## A table of crystals of space group R3m that contain phosphorus and their formation energy, mean nearest-neighbour distance and density

VASP 6.6.1 was used to compute the formation energy, mean nearest-neighbour distance and density of 10 crystals of space group R3m that contain phosphorus with PBE+D3(BJ). The table collects the results.

| crystal | formation energy (eV/atom) | mean nearest-neighbour distance (Å) | density (g/cm³) |
|---|---|---|---|
| BiP | 0.05 | 2.7558 | 8.053 |
| SnBi2P2I2 | −0.09 | 2.9234 | 7.097 |
| Zr5AsPTe4 | −1.12 | 2.7439 | 7.038 |
| AuAsPBr | 0.05 | 2.4737 | 6.600 |
| HgPCl | −0.12 | 2.2700 | 5.414 |
| GeSnSbP | 0.24 | 2.6006 | 4.808 |
| In2PI | −0.16 | 2.7934 | 4.763 |
| CdGeP2 | 0.07 | 2.3649 | 4.472 |
| Zn2PBr | −0.41 | 2.3611 | 4.302 |
| Ga3P3H2 | −0.21 | 1.8869 | 3.661 |

The density ranges from 3.661 g/cm³ for Ga3P3H2 up to 8.053 g/cm³ for BiP. In most cases, the crystal with the larger mean nearest-neighbour distance also has the higher density.

The tendency does not hold for In2PI and AuAsPBr. With 2.7934 Å against 2.4737 Å, In2PI has the larger mean nearest-neighbour distance, but with 4.763 g/cm³ against 6.600 g/cm³, its density is lower. BiP and In2PI have nearly the same mean nearest-neighbour distance, 2.7558 Å and 2.7934 Å. Their density differs clearly, though: 8.053 g/cm³ against 4.763 g/cm³.